# Table of formation energy and volume per atom, crystals that contain silicon

Calculated values (PBEsol, VASP) of the formation energy and volume per atom are tabulated for 12 crystals that contain silicon.

```
crystal	structure	formation energy (eV/atom)	volume per atom (Å³)
La4Mn3NiSi4	Pmm2	-0.576	19.5
Si3Ge4C	R3m	0.318	19.0
YTaSi2	Pmc2_1	-0.606	17.4
Y4MnFe3Si4	P-4m2	-0.683	17.3
Zr2TiSi2	P4/mbm	-0.918	17.3
PtMoSi	half-Heusler	0.042	16.8
TiTa2VSi4	Pmm2	-0.417	14.7
Pt2WSi3	Pmc2_1	-0.615	14.6
Zr8SiCN6	C2/m	-1.436	12.8
MoSiC2	P-4m2	0.415	11.6
Ni2Si	P6_3/mmc	-0.585	10.6
CoNiSi	P3m1	-0.539	10.4
```

The volume per atom does not follow the formation energy in any clear way here.